We calculated the lattice parameter a, density and Fermi velocity of 6 crystals of space group P4mm that contain ruthenium with LDA, using VASP. The results are shown in the table below. The column with the mean atomic mass is different from the others, because it depends only on the formula and not on any calculation.

| crystal | mean atomic mass (u) | a (Å) | density (g/cm³) | mean Fermi velocity (×10⁵ m/s) |
|---|---|---|---|---|
| NbCuPtRu | 113.2 | 3.193 | 13.184 | 3.45 |
| NbAlPtRu | 104.0 | 2.883 | 11.894 | 4.06 |
| NbPtIrRu | 145.3 | 2.723 | 16.297 | 4.07 |
| TaAlCoRu | 92.0 | 3.049 | 11.413 | 3.00 |
| ZnPdRuPb | 120.0 | 3.202 | 12.709 | 4.92 |
| TiNbPtRu | 109.2 | 2.911 | 12.063 | 3.62 |

The density spans a range from 11.413 g/cm³ for TaAlCoRu up to 16.297 g/cm³ for NbPtIrRu. These are the lowest and highest values in the table. As a rule, crystals with a higher mean atomic mass also have a higher density, though the rule does not hold in every case.

We can see an exception when we compare ZnPdRuPb with NbCuPtRu. ZnPdRuPb has the higher mean atomic mass (120.0 u against 113.2 u), and yet its density of 12.709 g/cm³ is lower than the 13.184 g/cm³ of NbCuPtRu. Let us look at the reason ZnPdRuPb is less dense than NbCuPtRu. Its atoms are heavier on average, which on its own would raise the density. However, they also take up more room (15.681 Å³ against 14.251 Å³ per atom), and because density is mean atomic mass over volume per atom, the larger volume outweighs the extra mass.

With LDA, calculated volumes are usually a little smaller than measured ones. The densities are therefore slightly too high.